Calculated values of band gap and volume per atom are tabulated for 8 crystals of three elements. The method is LDA and the unnamed program. Unlike the other columns, the mean atomic mass comes directly from the formula.

```
crystal  structure  band gap (eV)  volume per atom (Å³)  mean atomic mass (u)
CaC4O4    I4_1/amd           3.67                 12.90                    17
Ga2AsN          Cm           0.00                 15.77                    57
Ga3AlN4         Cm           2.47                 10.84                    37
Cr2AlC    P6_3/mmc           0.00                 10.52                    36
Zn7BeO8         Cm           1.20                 10.64                    37
GaInP2          Cm           1.02                 22.02                    62
Al2SiO5       Pnnm           4.97                 10.46                    20
Nb2AlC    P6_3/mmc           0.00                 14.06                    56
```

At 22.02 Å³, the volume per atom of GaInP2 is the largest in the table. That of Al2SiO5, 10.46 Å³, is the smallest. Where the mean atomic mass is higher, the volume per atom is mostly larger too. The tendency does not hold for Cr2AlC and CaC4O4. Although Cr2AlC has the higher mean atomic mass of the two (36 u, 17 u), its volume per atom of 10.52 Å³ is smaller than the 12.90 Å³ of CaC4O4.